None of the numbers in this table were measured. They are the entropy at 298 K, lattice parameter a and Grüneisen parameter of 8 crystals of space group Pm-3m that contain carbon, computed with PBEsol in VASP 6.6.1.

| crystal | entropy at 298 K (J/(K·mol of atoms)) | a (Å) | Grüneisen parameter at 300 K |
|---|---|---|---|
| TiNb3C4 | 16 | 4.415 | 1.762 |
| Zr3TiC4 | 16 | 4.594 | 1.709 |
| Zr3HfC4 | 17 | 4.655 | 1.587 |
| Hf3NbC4 | 19 | 4.562 | 1.772 |
| HfTa3C4 | 20 | 4.477 | 1.841 |
| Sc3PbC | 27 | 4.510 | 1.365 |
| CdNi3C | 29 | 3.811 | 1.807 |
| Lu3TlC | 39 | 4.718 | 1.316 |

The Grüneisen parameter and the lattice parameter a are broadly linked in an inverse way, in that crystals with a larger Grüneisen parameter mostly show a smaller lattice parameter a. The tendency does not hold everywhere. Compared with Sc3PbC, Zr3TiC4 has a larger Grüneisen parameter (1.709 against 1.365) but a larger lattice parameter a (4.594 Å against 4.510 Å). Of all the crystals in the table, Lu3TlC has the largest lattice parameter a, at 4.718 Å, and CdNi3C has the smallest, at 3.811 Å.